The table below lists the maximum shift of a host atom and outward shift of the neighbours of 10 oxygen vacancies, all calculated with PET-OMAD-S in UPET 0.3.1.

```
crystal    crystal structure                                               defect  max. shift of a host atom (Å)  mean outward shift of neighbours (Å)
AlHO2                      –     O vacancy (3-fold site), sheet, cell of 31 atoms                           1.05                                  -1.0
SiO2                  P3_221                          O vacancy, cell of 26 atoms                           0.44                                  -0.3
CaSiO3                   P-1            O vacancy (site 1 of 9), cell of 29 atoms                           0.32                                  -0.3
TaWO4                P-42_1m   O vacancy (next to 2 Ta and 1 W), cell of 23 atoms                           0.27                                  -0.1
CuO                 P4_2/mmc                          O vacancy, cell of 31 atoms                           0.14                                  -0.1
SrSb2O6                P-31m                          O vacancy, cell of 26 atoms                           0.17                                  -0.1
ZrHfO4                P2_1/m            O vacancy (site 3 of 4), cell of 23 atoms                           0.10                                   0.0
ZrO2                P4_2/nmc                          O vacancy, cell of 23 atoms                           0.09                                   0.0
ReWO6                 P4/mmm            O vacancy (next to 2 W), cell of 31 atoms                           0.13                                   0.1
HfTiPb2O6               P4mm  O vacancy (next to 1 Hf and 1 Ti), cell of 29 atoms                           0.31                                   0.1
```

As a rule, a larger outward shift of the neighbours tends to come with a smaller maximum shift of a host atom in this table, though not in every case. Compare the O vacancy in HfTiPb2O6 and the O vacancy in CuO. The O vacancy in HfTiPb2O6 has the larger outward shift of the neighbours, 0.1 Å against -0.1 Å. But its maximum shift of a host atom, 0.31 Å, is larger than the 0.14 Å of the O vacancy in CuO. Here is one more exception to the tendency. Compare the O vacancy in ReWO6 (outward shift of the neighbours: 0.1 Å, maximum shift of a host atom: 0.13 Å) with the O vacancy in ZrO2 (outward shift of the neighbours: 0.0 Å, maximum shift of a host atom: 0.09 Å). Of the two, the O vacancy in ReWO6 has the larger outward shift of the neighbours, but its maximum shift of a host atom is larger. The maximum shift of a host atom ranges from 0.09 Å for the O vacancy in ZrO2 up to 1.05 Å for the O vacancy in AlHO2.